### Computed minimum direct gap and effective electron mass for crystals of space group Pmn2_1

We calculated the minimum direct gap and effective electron mass of 13 crystals of space group Pmn2_1 with r2SCAN in VASP, and the results are listed below. The crystal structures had been relaxed beforehand with PBEsol. The mean atomic mass is included for reference and follows from the formula alone.

| crystal | minimum direct gap (eV) | mean atomic mass (u) | electron mass (mₑ) |
|---|---|---|---|
| TiSiO4 | 2.1 | 23.32 | 1.2 |
| MgZnSe2 | 2.5 | 61.91 | 0.2 |
| NaAsF4 | 4.6 | 28.98 | 1.2 |
| ZrTiO4 | 3.9 | 33.85 | 1.0 |
| AgBiF4 | 2.6 | 65.47 | 0.6 |
| RuAsP | 1.0 | 68.99 | 0.7 |
| AgSbF4 | 2.8 | 50.94 | 0.6 |
| HfWO5 | 1.1 | 63.19 | 0.7 |
| FeTeS | 0.8 | 71.83 | 0.4 |
| SiGeO4 | 3.7 | 27.45 | 0.4 |
| BaSrO4 | 3.3 | 48.16 | 1.0 |
| SnSiO4 | 2.7 | 35.13 | 0.3 |
| AgAsF4 | 2.6 | 43.13 | 0.8 |

On the whole, crystals with a larger minimum direct gap have a lower mean atomic mass, though not every pair follows this. BaSrO4 goes against this: its minimum direct gap is larger than that of TiSiO4 (3.3 eV against 2.1 eV), yet its mean atomic mass is higher (48.16 u against 23.32 u).

No crystal here goes above the minimum direct gap of NaAsF4, which is 4.6 eV, or below that of FeTeS, which is 0.8 eV. With only one element changing down its group, the minimum direct gap wanders up and down: AgAsF4 2.6 eV, AgSbF4 2.8 eV, AgBiF4 2.6 eV.